Formation energy and mean nearest-neighbour distance in crystals that contain selenium

With rVV10 in the unnamed code, we calculate the formation energy and mean nearest-neighbour distance of 9 crystals that contain selenium and list them below. We obtain the mean atomic mass from the formula alone, not from the calculations.

| crystal | formation energy (eV/atom) | mean atomic mass (u) | mean nearest-neighbour distance (Å) |
|---|---|---|---|
| W3Te5Se (Cm) | -0.04 | 140.94 | 2.68 |
| TaSnTeSe3 (P3m1) | -0.33 | 110.70 | 2.80 |
| Nb2TeSe (P3m1) | -0.13 | 98.10 | 2.76 |
| Ge2Sb2Se5 (P-3m1) | -0.26 | 87.07 | 2.85 |
| Zr2MoSnSe8 (P2/m) | -0.79 | 85.74 | 2.66 |
| ZrSe2 (P4_2/nmc) | -1.07 | 83.06 | 2.71 |
| VGe2SbSe5 (P3m1) | -0.31 | 79.20 | 2.73 |
| NbMoSe2S2 (Pm) | -0.87 | 68.49 | 2.50 |
| Si2SeS3 (P-3m1) | -0.51 | 38.55 | 2.37 |

- Where the formation energy is higher, the mean atomic mass tends to be higher too.
- Si2SeS3 and ZrSe2 break the tendency. The formation energy is higher for Si2SeS3 (-0.51 eV/atom, against -1.07 eV/atom), while the mean atomic mass is lower for Si2SeS3 (38.55 u, against 83.06 u).
- We find the highest formation energy for W3Te5Se, at -0.04 eV/atom, and the lowest formation energy for ZrSe2, at -1.07 eV/atom.